For 15 crystals that contain boron I computed minimum direct gaps at the optB88-vdW level in SIESTA. The table gives the values. I did not calculate the mean atomic mass. It is taken from the formula of each crystal.

```
crystal            minimum direct gap (eV)  mean atomic mass (u)
AlB3N4 (Imm2)                        2.684                  14.4
InBSbP (R3m)                         0.576                  69.6
B6AsP5 (Cm)                          1.394                  24.6
GaBPN (P3m1)                         0.480                  31.4
BAs (zinc blende)                    3.358                  42.9
GaB2As3 (P3m1)                       0.551                  52.7
AlBPN (P3m1)                         1.504                  20.7
BPO4 (P3_121)                        7.313                  17.6
BAs (wurtzite)                       2.275                  42.9
AlBN2 (P-6m2)                        2.964                  16.5
BN (P-6m2)                           4.345                  12.4
GaBP2 (P-4m2)                        0.924                  35.6
BN (wurtzite)                        8.379                  12.4
Ga3InB2N6 (P3m1)                     0.953                  35.8
B7Sb3P4 (R3m)                        0.939                  40.3
```

On the whole, a larger minimum direct gap goes with a lower mean atomic mass in this table. BAs (zinc blende) and B6AsP5 are an exception. BAs (zinc blende) has the larger minimum direct gap (3.358 eV against 1.394 eV). Yet its mean atomic mass is higher, at 42.9 u against 24.6 u. I also find the tendency broken by BAs (wurtzite) and GaBPN. The minimum direct gap of BAs (wurtzite) is larger, 2.275 eV compared with 0.480 eV, but its mean atomic mass of 42.9 u is higher than the 31.4 u of GaBPN. Averaged over the 4 crystals that contain gallium, the minimum direct gap is 0.727 eV, against 3.248 eV for the remaining ones. I find the largest minimum direct gap for BN (wurtzite) (8.379 eV) and the smallest for GaBPN (0.480 eV).